Density and lattice parameter b across crystals of space group Fmmm that contain nitrogen

This table gives density and lattice parameter b for 10 crystals of space group Fmmm that contain nitrogen. Calculations done in VASP at the PBEsol level.

| crystal | density (g/cm³) | b (Å) |
|---|---|---|
| YSc2AlN4 | 4.753 | 9.0469 |
| TiTaN2O | 8.010 | 7.5885 |
| LaTaN2O | 9.352 | 7.9735 |
| BaCo2CN | 5.633 | 8.5945 |
| Sc2AlInN4 | 5.467 | 8.9374 |
| Y2Sc4AlGaN8 | 5.127 | 9.2359 |
| Zr2CN | 7.039 | 9.2284 |
| Sc3InN4 | 5.491 | 9.0791 |
| TaSbN2O | 8.953 | 8.0275 |
| TaAlN2O | 7.070 | 7.7287 |

Largest value of density is for LaTaN2O (9.352 g/cm³). Smallest is for YSc2AlN4 (4.753 g/cm³). Density and lattice parameter b tend to move in opposite directions here. There are exceptions. Not all pairs follow. For Zr2CN, density is 7.039 g/cm³ and lattice parameter b is 9.2284 Å. For Sc2AlInN4, density is 5.467 g/cm³ and lattice parameter b is 8.9374 Å. So the higher density comes with the larger lattice parameter b here. Another exception: LaTaN2O against TiTaN2O. The density of LaTaN2O is higher, 9.352 g/cm³ against 8.010 g/cm³. Its lattice parameter b is still larger, 7.9735 Å against 7.5885 Å. The 4 crystals that contain tantalum average 8.346 g/cm³ in density. The others average 5.585 g/cm³.